# Point defects in crystals that contain nitrogen compared by density of states near the Fermi level and distance to the site's neighbours

For 21 point defects in crystals that contain nitrogen, the density of states near the Fermi level and distance to the site's neighbours given here were computed with PBE, using Quantum ESPRESSO.

\begin{tabular}{lrrrr}
\hline
crystal & crystal structure & defect & DOS within 0.4 eV of the Fermi level (states/eV per atom) & mean distance to neighbours (Å) \\
\hline
TaNbN2 & P-6m2 & B-doped, cell of 36 atoms & 0.264 & 2.216 \\
Nb3W2C2N3 & P3m1 & 25\% B & 0.256 & 2.252 \\
Ta2CN & P3m1 & 25\% O, −3\% biaxial strain in the (0001) plane & 0.457 & 2.182 \\
Ti2N & I4\_1/amd & C-doped, cell of 30 atoms & 0.503 & 2.087 \\
NbWCN & P3m1 & Hf-doped, cell of 36 atoms & 0.313 & 2.249 \\
Hf2Ti3N5 & R-3m & 6.67\% C & 0.385 & 2.235 \\
HfN & rock salt & O-doped, cell of 32 atoms & 0.301 & 2.374 \\
TiWN2 & P-6m2 & 25\% C & 0.406 & 2.172 \\
Ti2CN & I4\_1/amd & 12.5\% B & 0.300 & 2.171 \\
TiTaNb4N6 & P3m1 & 16.7\% C & 0.370 & 2.202 \\
ZrHfTaN3 & P3m1 & 16.7\% O & 0.361 & 2.338 \\
Y2BBr2N & – & P-doped, sheet, cell of 24 atoms & 0.220 & 1.879 \\
ScHfCN & R3m & 25\% O & 0.118 & 2.334 \\
Ti2NbCN2 & P3m1 & Se-doped, cell of 24 atoms & 0.436 & 2.461 \\
MoN & P6\_3/mmc & 6.25\% O & 0.466 & 2.237 \\
Ti3NbCN3 & R3m & 8.33\% O & 0.404 & 2.219 \\
ZrN & rock salt & 6.25\% P & 0.331 & 2.455 \\
TiN & rock salt & S-doped, cell of 32 atoms & 0.432 & 2.339 \\
ZrHfCN & R3m & 14.3\% Bi & 0.237 & 2.466 \\
Hf2TiCN2 & P3m1 & 25\% Zr & 0.309 & 2.310 \\
Zr3Ti4N7 & Immm & 25\% Sn & 0.378 & 2.348 \\
\hline
\end{tabular}

Whatever the density of states near the Fermi level, the distance to the site's neighbours varies without any evident dependence on it in this set.